We report the maximum zone-centre phonon frequency without LO shift, minimum optical phonon frequency and product of resistivity and mean free path of 10 crystals of two elements. All values were computed with PBEsol in GPAW.

| crystal | structure | max. phonon at Γ, no LO shift (cm⁻¹) | min. optical phonon at Γ (cm⁻¹) | resistivity × mean free path (×10⁻¹⁶ Ω m²) |
|---|---|---|---|---|
| NiRu | P4/mmm | 243.01 | 186 | 4.34 |
| RhRu | P-3m1 | 276.24 | 115 | 4.95 |
| Ga2Pt | antifluorite | 174.23 | 169 | 8.10 |
| Al2Pt | antifluorite | 298.28 | 239 | 8.16 |
| MoP | WC type | 412.44 | 411 | 10.89 |
| LuH2 | fluorite | 1208.72 | 999 | 13.69 |
| Y2C | R-3m | 397.95 | 136 | 17.46 |
| TiB2 | P6/mmm | 902.64 | 526 | 22.65 |
| CaSi2 | R-3m | 420.93 | 170 | 38.36 |
| LiGa | Fd-3m | 362.80 | 173 | 38.51 |

The product of resistivity and mean free path reaches its maximum of 38.51 ×10⁻¹⁶ Ω m² for LiGa. Its minimum, 4.34 ×10⁻¹⁶ Ω m², belongs to NiRu. Crystals with a larger product of resistivity and mean free path tend to have a higher maximum zone-centre phonon frequency without LO shift. The trend is not strict. Compare LiGa with LuH2. The product of resistivity and mean free path is larger for LiGa (38.51 ×10⁻¹⁶ Ω m² against 13.69 ×10⁻¹⁶ Ω m²). The maximum zone-centre phonon frequency without LO shift is lower for LiGa (362.80 cm⁻¹ against 1208.72 cm⁻¹).